**Survey of crystals of space group Immm: density, mean nearest-neighbour distance and formation energy**

Below are 13 crystals of space group Immm with their density, mean nearest-neighbour distance and formation energy. Every value comes from an r2SCAN calculation in VASP.

```
crystal   density (g/cm³)  mean nearest-neighbour distance (Å)  formation energy (eV/atom)
Ca2MgO3             3.399                               2.2445                       −3.07
WSi3O8              6.282                               1.7987                       −2.49
Y2ScN3              5.377                               2.3503                       −2.04
HfTi4N5             7.313                               2.1283                       −1.97
Zr4TiN5             6.901                               2.2404                       −1.95
ZrTi4N5             5.803                               2.1254                       −1.94
Mo3PbO8             6.869                               1.9995                       −1.84
Sc2InN3             5.747                               2.2444                       −1.43
TaNb2Al9            5.380                               2.7075                       −0.45
HgPb2S3             7.925                               2.8178                       −0.45
TiVSi2              4.716                               2.5272                       −0.42
Sn5Se4S             5.851                               2.9707                       −0.40
NiCu2               9.292                               2.4882                        0.04
```

The formation energy and the mean nearest-neighbour distance tend to rise together: a higher formation energy usually comes with a larger mean nearest-neighbour distance. Mo3PbO8 and Ca2MgO3 go against the tendency. With −1.84 eV/atom against −3.07 eV/atom, the formation energy of Mo3PbO8 is higher, while its mean nearest-neighbour distance, 1.9995 Å, is smaller than that of Ca2MgO3, 2.2445 Å. ZrTi4N5 and Y2ScN3 also break the trend. The formation energy of ZrTi4N5 is higher (−1.94 eV/atom vs. −2.04 eV/atom), but its mean nearest-neighbour distance is smaller (2.1254 Å vs. 2.3503 Å). A mean formation energy of −2.47 eV/atom holds for the 3 crystals that contain oxygen, against −1.10 eV/atom for the rest.